Computed density and mean nearest-neighbour distance for crystals that contain potassium

Calculations with PET-OMat-S+D3(BJ), run in UPET 0.3.1, supply the density and mean nearest-neighbour distance of the 13 crystals that contain potassium in the table. The calculations play no part in the mean atomic mass, which the formula already gives.

| crystal | mean atomic mass (u) | density (g/cm³) | mean nearest-neighbour distance (Å) |
|---|---|---|---|
| K3AuGe4 (Pmmn) | 76 | 4.30 | 2.830 |
| K3SbSe4 (R3c) | 69 | 3.70 | 2.786 |
| K2PtC2 (P-3m1) | 59 | 4.20 | 2.098 |
| K4PbCS (R3m) | 58 | 2.77 | 2.810 |
| KLaO2 (R-3m) | 53 | 4.74 | 2.554 |
| K3LiGe4 (Pnma) | 52 | 3.03 | 2.888 |
| K2VAgS4 (Fddd) | 46 | 3.04 | 2.476 |
| K4SeS (P4/mmm) | 45 | 2.13 | 3.216 |
| K2NaNb3S9 (P3m1) | 45 | 3.19 | 2.489 |
| K5SrCaP3 (I-4m2) | 42 | 2.20 | 3.218 |
| K4NaCl5 (C2/m) | 36 | 2.06 | 3.002 |
| KMgP (P4/nmm) | 31 | 2.18 | 2.855 |
| KAlF4 (P4/mbm) | 24 | 2.94 | 1.983 |

The table shows a tendency for the mean atomic mass to increase along with the density. One exception involves K2NaNb3S9 and K4PbCS. Although K2NaNb3S9 has the higher density, with 3.19 g/cm³ against 2.77 g/cm³, its mean atomic mass of 45 u is lower than that of K4PbCS, 58 u. Although its atoms are heavier, K4PbCS is less dense than K2NaNb3S9. The reason is the volume per atom, which is 34.92 Å³ for K4PbCS and 23.21 Å³ for K2NaNb3S9. We also find the reverse behaviour for KAlF4 and K4SeS: the density of KAlF4 (2.94 g/cm³) is higher than that of K4SeS (2.13 g/cm³), but the mean atomic mass of KAlF4 (24 u) is lower than that of K4SeS (45 u). The lower density of K4SeS compared with KAlF4 comes from a larger volume per atom: 34.83 Å³, against 13.37 Å³. This outweighs the heavier atoms of K4SeS. The density ranges from 2.06 g/cm³ for K4NaCl5 to 4.74 g/cm³ for KLaO2.